Point defects in crystals that contain oxygen and their calculated change in volume per atom and distance to the site's neighbours

Listed below are change in volume per atom and distance to the site's neighbours for 13 point defects in crystals that contain oxygen. None of the values is measured, since all come from rigid-ion Morse calculations in LAMMPS 22 Jul 2025.

```
crystal     crystal structure                                                             defect  change in volume (%)  mean distance to neighbours (Å)
Ba2SiO4                  Pnma                                         Sn-doped, cell of 28 atoms                 4.793                           1.8794
Sr3Ti2O7               I4/mmm                                         Ca-doped, cell of 48 atoms                -0.540                           2.7393
TiSi2O6                  C222                                         Sn-doped, cell of 36 atoms                 1.733                           1.9110
SnSiO4                   Cmmm  Zr-doped, +2% biaxial strain in the (001) plane, cell of 24 atoms                 0.595                           2.0813
Mg3MnO4                  C2/m                                         Ni-doped, cell of 48 atoms                -0.741                           2.1206
ZnSnO3                    R3c                                         Ge-doped, cell of 40 atoms                -1.773                           1.9311
Ba3ZrSn2O9             P4/mmm                                         Sr-doped, cell of 30 atoms                -0.569                           2.9194
Al2SiO5                  Pnma                                         Ge-doped, cell of 32 atoms                 1.626                           1.6938
Zn2SiO4                 I-42d                                         Ge-doped, cell of 28 atoms                 1.583                           1.7134
Mg2Zn3O5                 Imm2                                         Mn-doped, cell of 30 atoms                 1.161                           2.0629
GeO2                 P4_2/mnm                                         Sn-doped, cell of 48 atoms                 1.615                           2.0089
MnFe2O4              I4_1/amd                                         Cr-doped, cell of 28 atoms                 0.263                           2.0111
SiO2                     C2/c                                         Sn-doped, cell of 24 atoms                 7.321                           1.9084
```

Where the distance to the site's neighbours is larger, the change in volume per atom is usually smaller. The trend does not hold for Zr-doped SnSiO4 relative to Ge-doped ZnSnO3. The distance to the site's neighbours is larger for Zr-doped SnSiO4 (2.0813 Å) than for Ge-doped ZnSnO3 (1.9311 Å). The change in volume per atom of Zr-doped SnSiO4 (0.595 %) is nonetheless larger than that of Ge-doped ZnSnO3 (-1.773 %). Crystals that contain silicon number 6 in this table. Their mean change in volume per atom is 2.942 %, compared with -0.083 % for the others. Sn-doped SiO2 shows the largest change in volume per atom in the table, with 7.321 %. Ge-doped ZnSnO3 lies at the other end, with -1.773 %. With 1.9311 Å and 1.9084 Å, the distances to the site's neighbours of Ge-doped ZnSnO3 and Sn-doped SiO2 are close. Their changes in volume per atom of -1.773 % and 7.321 % are not.